## Crystals of space group Cm compared by minimum direct gaps

For a first look at crystals of space group Cm, the table shows the minimum direct gaps of 9 of them, as calculated with HSE06+D3(BJ) in the unnamed plane-wave code. Keep in mind that the structures were first relaxed with PBE, and only then were the values calculated with another method. You do not need a calculation for the mean atomic mass: it comes straight from the formula.

<table>
<tr><th>crystal</th><th>mean atomic mass (u)</th><th>minimum direct gap (eV)</th></tr>
<tr><td>ZrHfSiGeO8</td><td>41.5</td><td>5.458</td></tr>
<tr><td>LaYTa2S8</td><td>70.5</td><td>1.308</td></tr>
<tr><td>LaLuTa2S8</td><td>77.7</td><td>1.452</td></tr>
<tr><td>Lu2TaPO8</td><td>57.5</td><td>4.965</td></tr>
<tr><td>HfSiGeSnO8</td><td>43.8</td><td>4.447</td></tr>
<tr><td>LaTa2AlS8</td><td>65.4</td><td>1.743</td></tr>
<tr><td>TaBi2PO8</td><td>63.2</td><td>4.365</td></tr>
<tr><td>LaScTa2S8</td><td>66.9</td><td>1.695</td></tr>
<tr><td>Y2TaPO8</td><td>43.1</td><td>4.920</td></tr>
</table>

The mean atomic mass and the minimum direct gap tend to move in opposite directions: where the mean atomic mass is higher, the minimum direct gap is mostly smaller. The trend is not followed by LaLuTa2S8 and LaYTa2S8. The mean atomic mass of LaLuTa2S8 is higher (77.7 u, against 70.5 u for LaYTa2S8), while the minimum direct gap of LaLuTa2S8, at 1.452 eV, is larger than the 1.308 eV of LaYTa2S8.

The largest minimum direct gap belongs to ZrHfSiGeO8 (5.458 eV), and the smallest to LaYTa2S8 (1.308 eV). The crystals that contain sulfur, 4 in all, have a mean minimum direct gap of 1.550 eV, while the other crystals have a mean of 4.831 eV.